# Calculated mean nearest-neighbour distance, degree of spin polarisation near the Fermi level, maximum atomic spin moment and density of states near the Fermi level for crystals of space group P6/mmm

Below are the mean nearest-neighbour distance, degree of spin polarisation near the Fermi level, maximum atomic spin moment and density of states near the Fermi level of 9 crystals of space group P6/mmm, all calculated with PBEsol in VASP.

```
crystal,mean nearest-neighbour distance (Å),degree of spin polarisation (%),max. spin moment of an atom (μB),DOS within 0.2 eV of the Fermi level (states/eV per atom)
Ni,2.3034,78.7,0.630,2.0
FeSi,2.3617,62.6,1.142,0.7
FeGe,2.4421,56.8,1.348,0.8
LuCo5,2.4483,76.3,1.477,1.6
ThNi5,2.4838,23.4,0.236,1.1
LaMn2Co3,2.4848,13.0,2.573,1.1
ErPt5,2.7217,53.1,2.535,1.4
GdPt5,2.7262,0.4,6.758,0.7
NdPt5,2.7389,63.2,2.989,1.9
```

- NdPt5 has the largest mean nearest-neighbour distance in the table, at 2.7389 Å, and Ni the smallest, at 2.3034 Å.
- Crystals with a larger mean nearest-neighbour distance mostly have a larger maximum atomic spin moment as well, though not in every case.
- ThNi5 doesn't follow this. Its mean nearest-neighbour distance is larger than that of FeSi (2.4838 Å against 2.3617 Å), yet its maximum atomic spin moment, 0.236 μB, is smaller than the 1.142 μB of FeSi.